# Minimum direct gap and volume per atom of crystals that contain tin

For 9 crystals that contain tin, the minimum direct gap and volume per atom were calculated with PBEsol, using GPAW, and are listed in the table. Unlike the other columns, the mean atomic mass is taken from the formula, not calculated.

```
crystal,structure,minimum direct gap (eV),volume per atom (Å³),mean atomic mass (u)
Ca2TiSnO6,I4/m,3.21,11.8,34
TiCd2SnO6,R3,2.31,12.3,49
Li2SnTe3,Imm2,0.52,31.7,86
HfSn3S8,R-3m,0.70,23.0,66
ZrHfSn2O8,P422,3.01,11.1,53
Zn2SiSnO6,R3,2.49,10.2,37
SiSn6O8,F-43m,1.59,18.1,58
Si2Ge3Sn,C222,0.29,23.5,65
Zn5SnS6,P3m1,0.74,20.9,53
```

In most cases, a crystal whose minimum direct gap is larger has a smaller volume per atom. One exception is Ca2TiSnO6. Its minimum direct gap of 3.21 eV is larger than the 2.49 eV of Zn2SiSnO6, but its volume per atom, 11.8 Å³, is larger than that of Zn2SiSnO6, 10.2 Å³.